## The formation energy, volume per atom and maximum atomic spin moment of crystals that contain iron

This table brings together 9 crystals that contain iron and reports their formation energy, volume per atom and maximum atomic spin moment, which we compute with r2SCAN in the unnamed code.

| crystal | structure | formation energy (eV/atom) | volume per atom (Å³) | max. spin moment of an atom (μB) |
|---|---|---|---|---|
| TaFePb2O6 | I4/m | -2.02 | 12.766 | 4.1 |
| Ba2GaFe3O8 | P3 | -2.13 | 16.341 | 3.8 |
| LiFeAsO4 | Pnma | -1.65 | 11.095 | 3.4 |
| FeAu7 | Im-3m | 0.12 | 17.104 | 3.2 |
| FeNi | Pmma | -0.07 | 11.269 | 3.0 |
| InFe6Pb5 | Imm2 | 0.26 | 20.195 | 2.8 |
| MnFe3 | Pmma | 0.16 | 11.371 | 2.7 |
| Mn2FeP6C6 | P-31m | 0.61 | 16.734 | 2.1 |
| Al4FeOs | Pmc2_1 | -0.33 | 13.598 | 1.6 |

Mn2FeP6C6 has the highest formation energy in the table, 0.61 eV/atom, and Ba2GaFe3O8 the lowest, -2.13 eV/atom. Crystals with a larger maximum atomic spin moment tend to have a lower formation energy. InFe6Pb5 and Al4FeOs run against this trend: InFe6Pb5 has the larger maximum atomic spin moment (2.8 μB against 1.6 μB), yet its formation energy is higher, 0.26 eV/atom against -0.33 eV/atom. A mean formation energy of -1.93 eV/atom characterizes the 3 crystals that contain oxygen, while the remaining crystals average 0.12 eV/atom.